Below are 9 crystals that contain sulfur. Their minimum direct gaps come from HSE03 calculations run in VASP 6.6.1. Before these calculations, the structures had been relaxed with r2SCAN. The mean atomic mass is read off the formula, so it does not depend on the calculations.

```
crystal               mean atomic mass (u)  minimum direct gap (eV)
GaInS3 (P6_3/mmc)                       56                     0.69
Ge2Sb2S5 (Cm)                           61                     0.49
PdS (P4_2/m)                            69                     0.86
Zn4TeSe2S (Cm)                          72                     1.87
ScAgTeS (I2_12_12_1)                    78                     2.06
Cd5TeSeS3 (Imm2)                        86                     1.19
Cd4TeSe2S (Cm)                          96                     1.13
In8Te6SeS (Cmm2)                       112                     0.24
PtS (P4_2/mmc)                         114                     1.46
```

The minimum direct gap ranges from 0.24 eV for In8Te6SeS up to 2.06 eV for ScAgTeS. Knowing the mean atomic mass of a crystal in this set says little about its minimum direct gap.